Crystals that contain selenium: calculated shear modulus and mean nearest-neighbour distance

Listed here are 17 crystals that contain selenium together with their shear modulus and mean nearest-neighbour distance, as calculated in the unnamed code at the PBEsol level.

| crystal | shear modulus (GPa) | mean nearest-neighbour distance (Å) |
|---|---|---|
| MgBe4Se4S (Imm2) | 39.9 | 2.23 |
| TlCu2BSe4 (I-4) | 27.6 | 2.24 |
| ZnBe2CdTe2Se2 (Cm) | 29.0 | 2.37 |
| MgZnSeS (P3m1) | 20.8 | 2.38 |
| Zn2Cd2TeSe2S (P3m1) | 19.0 | 2.49 |
| Zn3Te2Se (P3m1) | 25.2 | 2.53 |
| In2SeS (Pmn2_1) | 19.5 | 2.57 |
| PdSe (rock salt) | 24.6 | 2.60 |
| Sc2Se3 (C2/m) | 27.5 | 2.62 |
| MgCdHg3Se5 (Imm2) | 14.4 | 2.62 |
| Hg2TeSe (P2) | 14.3 | 2.64 |
| Sc2Se3 (Immm) | 34.0 | 2.67 |
| GeSe (rock salt) | 50.0 | 2.78 |
| Li2YSbSe4 (P2/m) | 26.7 | 2.80 |
| Y4Se3 (R-3m) | 36.4 | 2.82 |
| Ca3SiSe (Imma) | 13.0 | 2.82 |
| Pb2SeS (P2/m) | 31.4 | 2.98 |

The mean nearest-neighbour distance and the shear modulus do not appear to be related in any consistent way here. The mean nearest-neighbour distance of Hg2TeSe, 2.64 Å, is close to that of Sc2Se3 (Immm), 2.67 Å. Their shear modulus, however, is quite different, at 14.3 GPa and 34.0 GPa.